### Crystals that contain bismuth: elastic constant C12, maximum zone-centre phonon frequency without LO shift and elastic constant C11

The table below lists the elastic constant C12, maximum zone-centre phonon frequency without LO shift and elastic constant C11 of 17 crystals that contain bismuth, calculated with PET-MAD-S 1.6 in UPET 0.3.1. The mean atomic mass column is derived from the formula of each crystal, not calculated.

```
crystal       structure  C12 (GPa)  mean atomic mass (u)  max. phonon at Γ, no LO shift (cm⁻¹)  C11 (GPa)
BaCdBiF          P4/nmm         14                119.43                                213.01         78
Cs2CuBiCl6       P4/mmm         18                 75.10                                232.05         58
SrLaBi           I4/mmm         18                145.17                                117.68         53
CaCdBiF          P4/nmm         24                 95.12                                221.55         97
NaBiSeS             R3m         24                 85.75                                225.15         80
GaInBiSb            R3m         25                128.82                                186.52         70
In2AgBiSe2        I-4m2         27                117.41                                191.97         68
Cs2CuBiF6        P4/mmm         31                 65.23                                378.46        116
Ga4InBi3P2          R3m         31                108.26                                339.61         89
GaBi        zinc blende         32                139.35                                186.24         64
ZnSiBi2            P3m1         38                127.86                                332.15         72
HgSnBi2             R3m         38                184.31                                160.07         59
Ca3Ag3BiP2          P-6         39                 79.42                                236.25        102
AgBiTe2             R3m         41                143.01                                140.51         25
CuAuSnBi           P3m1         68                147.05                                183.78        116
Ag2HgBi           F-43m         72                156.33                                 72.84         56
GaBiN2           P4/mmm         94                 76.68                                284.15        269
```

As a rule, though not without exception, a crystal with a higher elastic constant C11 also has a higher maximum zone-centre phonon frequency without LO shift. An exception: CuAuSnBi has a higher elastic constant C11 than Cs2CuBiCl6 (116 GPa and 58 GPa), but the maximum zone-centre phonon frequency without LO shift of CuAuSnBi, 183.78 cm⁻¹, is lower than that of Cs2CuBiCl6, 232.05 cm⁻¹. Averaged over the 4 crystals that contain gallium, the elastic constant C11 is 123 GPa, compared with 75 GPa for the remaining crystals. The calculations leave open whether each of these crystals can be made. Some exist only on paper.